## Calculated density of states near the Fermi level and change in volume per atom for point defects in crystals that contain carbon

We calculated density of states near the Fermi level and change in volume per atom for 8 point defects in crystals that contain carbon. All values come from PBE calculations carried out in VASP 6.6.1.

| crystal | crystal structure | defect | DOS within 0.4 eV of the Fermi level (states/eV per atom) | change in volume (%) |
|---|---|---|---|---|
| HfNbW2C3 | R3m | Mo-doped, cell of 28 atoms | 0.340 | −0.853 |
| Fe8CN | Fm-3m | 6.25% Ni | 0.984 | −0.775 |
| Zr2CN | P4/mmm | 16.7% Hf | 0.255 | −0.702 |
| TaSiC2 | P6_3mc | 4.17% N | 0.281 | −0.455 |
| Si3C | P-4m2 | 16.7% Al | 0.280 | −0.235 |
| Ti5CN4 | R-3m | 25% O | 0.457 | 1.002 |
| Hf4CN3 | Pm-3m | 12.5% P | 0.341 | 1.562 |
| Zr3HfC2N2 | Cm | 12.5% S | 0.268 | 2.808 |

Sorting the crystals by density of states near the Fermi level does not bring any clear order into their changes in volume per atom. For Mo-doped HfNbW2C3 and Hf4CN3 with 12.5% P, the density of states near the Fermi level is nearly equal (0.340 states/eV per atom against 0.341 states/eV per atom), whereas the change in volume per atom differs markedly (−0.853 % against 1.562 %). The highest density of states near the Fermi level in the table belongs to Fe8CN with 6.25% Ni (0.984 states/eV per atom), the lowest to Zr2CN with 16.7% Hf (0.255 states/eV per atom).